**Table of minimum direct gaps for crystals of space group P3m1 that contain sulfur**

For 14 crystals of space group P3m1 that contain sulfur, the minimum direct gaps were calculated with PBE0 in PySCF 2.15.1 and are given in the table. Structure relaxation had been done separately with PBEsol. The mean atomic mass follows from the chemical formula alone.

| crystal | mean atomic mass (u) | minimum direct gap (eV) |
|---|---|---|
| Hg2SeS | 128 | 0.52 |
| CdHgTeS | 118 | 0.81 |
| Cd2TeS | 96 | 1.40 |
| Cd4TeSeS2 | 90 | 1.31 |
| Cd3TeS2 | 88 | 1.26 |
| ZnCdHgS3 | 79 | 2.03 |
| Zn2TeS | 73 | 1.75 |
| In2CS | 68 | 1.10 |
| Zn3TeS2 | 65 | 1.78 |
| CdZnS2 | 60 | 3.02 |
| AlAgS2 | 50 | 3.67 |
| LiInS2 | 46 | 2.30 |
| LiGaS2 | 35 | 2.37 |
| LiAlS2 | 25 | 3.26 |

Crystals with a larger minimum direct gap tend to have a lower mean atomic mass. Cd2TeS and In2CS are one exception to this tendency: Cd2TeS has the larger minimum direct gap (1.40 eV against 1.10 eV), yet its mean atomic mass is higher (96 u against 68 u). The values of minimum direct gap span from 3.67 eV for AlAgS2 down to 0.52 eV for Hg2SeS.